A table of lattice parameter a and transverse speed of sound for crystals with the Heusler structure

We used MACE with MACE-MPA-0 to calculate the lattice parameter a and transverse speed of sound of 9 crystals with the Heusler structure, and the table summarizes what came out.

```
crystal   a (Å)  transverse speed of sound (km/s)
SrCaCd2  7.9472                             1.858
Li2LaGa  6.8714                             2.453
Ta2CoW   6.3084                             2.302
NbAl2Ni  6.0850                             2.501
V2FeMo   5.9624                             3.354
NbAlFe2  5.9254                             4.160
TaAlFe2  5.9137                             3.466
Al2CoCu  5.7912                             3.173
VAlFe2   5.7258                             4.394
```

- Across the table, the transverse speed of sound ranges from 1.858 km/s for SrCaCd2 to 4.394 km/s for VAlFe2.
- As a rule, though not in every case, the crystals with a larger lattice parameter a are those with a lower transverse speed of sound.
- A counterexample is NbAlFe2, whose lattice parameter a (5.9254 Å) is larger than that of Al2CoCu (5.7912 Å) but whose transverse speed of sound (4.160 km/s) is higher than the value for Al2CoCu (3.173 km/s).
- Taken as a group, the 4 crystals that contain iron average 3.844 km/s in transverse speed of sound, against 2.457 km/s for all other entries.
- Al2CoCu and VAlFe2 have nearly the same lattice parameter a (5.7912 Å and 5.7258 Å), yet their transverse speed of sound differs clearly, 3.173 km/s against 4.394 km/s.
- Going down the group in the series VAlFe2 4.394 km/s, NbAlFe2 4.160 km/s, TaAlFe2 3.466 km/s, the transverse speed of sound falls at every step.